Change in volume per atom, substitution energy, distance to the site's neighbours and maximum gap near the Fermi level of germanium-doped crystals

For 16 germanium-doped crystals, we collect here the change in volume per atom, substitution energy, distance to the site's neighbours and maximum gap near the Fermi level as obtained from PBEsol calculations carried out in the unnamed plane-wave code.

```
crystal    crystal structure                                                                defect  change in volume (%)  substitution energy (eV)  mean distance to neighbours (Å)  max. gap near the Fermi level (eV)
MgCu2SiS4             Pmn2_1                                            Ge-doped, cell of 32 atoms                  0.90                     0.932                             2.24                                1.37
Ca2NCl                  R-3m                                            Ge-doped, cell of 28 atoms                  5.85                     3.676                             2.74                                1.05
SiS2                   I-42d                                            Ge-doped, cell of 48 atoms                  0.51                     0.965                             2.23                                2.78
MgO                rock salt                                            Ge-doped, cell of 54 atoms                  1.81                     5.043                             2.23                                2.57
ZnCu2SiS4             Pmn2_1                                            Ge-doped, cell of 32 atoms                  0.90                     0.889                             2.25                                1.05
AlGaO3                   R3c                                            Ge-doped, cell of 40 atoms                  2.18                     5.893                             2.03                                3.24
GaAlP2                Pmc2_1                                            Ge-doped, cell of 32 atoms                  0.82                     2.042                             2.42                                1.05
BaLiP                  P-62m                                            Ge-doped, cell of 27 atoms                  0.92                     1.817                             3.02                                0.73
BeAg2SiS4                I-4                                            Ge-doped, cell of 40 atoms                  0.69                     0.955                             2.24                                1.88
SrSiO3      cubic perovskite                                            Ge-doped, cell of 40 atoms                  1.57                     2.916                             1.89                                2.37
ZnSi2SnO7                 C2                                            Ge-doped, cell of 33 atoms                  1.41                     3.456                             1.76                                2.91
Al4SbP3                   Cm                                            Ge-doped, cell of 32 atoms                  0.72                     1.825                             2.43                                0.46
Ba3Nb2O8                R-3m                                            Ge-doped, cell of 26 atoms                 -1.61                     5.612                             1.77                                4.45
ZnGa2O4               spinel                                            Ge-doped, cell of 28 atoms                  2.97                     2.289                             2.09                                1.08
YSc2InN4               I-4m2  Ge-doped, −0.75% biaxial strain in the (001) plane, cell of 40 atoms                 -0.15                     0.926                             2.26                                0.56
Al2GaInN4                 Cm                                            Ge-doped, cell of 32 atoms                  1.40                     3.676                             1.91                                1.29
```

- Of all entries, Ge-doped BaLiP shows the largest distance to the site's neighbours and Ge-doped ZnSi2SnO7 the smallest.
- Crystals with a larger distance to the site's neighbours tend to have a smaller maximum gap near the Fermi level.
- Among the departures from this tendency is Ge-doped SiS2. Its distance to the site's neighbours of 2.23 Å exceeds the 1.91 Å of Ge-doped Al2GaInN4, whereas its maximum gap near the Fermi level (2.78 eV) is larger than the 1.29 eV found for Ge-doped Al2GaInN4.
- A second exception concerns Ge-doped Ca2NCl and Ge-doped YSc2InN4. Although Ge-doped Ca2NCl has the larger distance to the site's neighbours (2.74 Å against 2.26 Å), its maximum gap near the Fermi level is larger than that of Ge-doped YSc2InN4 (1.05 eV against 0.56 eV).
- The 3 crystals that contain phosphorus have a mean distance to the site's neighbours of 2.62 Å, compared with 2.13 Å for the rest.
- With distances to the site's neighbours of 2.23 Å and 2.26 Å, Ge-doped SiS2 and Ge-doped YSc2InN4 are almost alike in this respect, but their maximum gaps near the Fermi level, 2.78 eV and 0.56 eV, are clearly apart.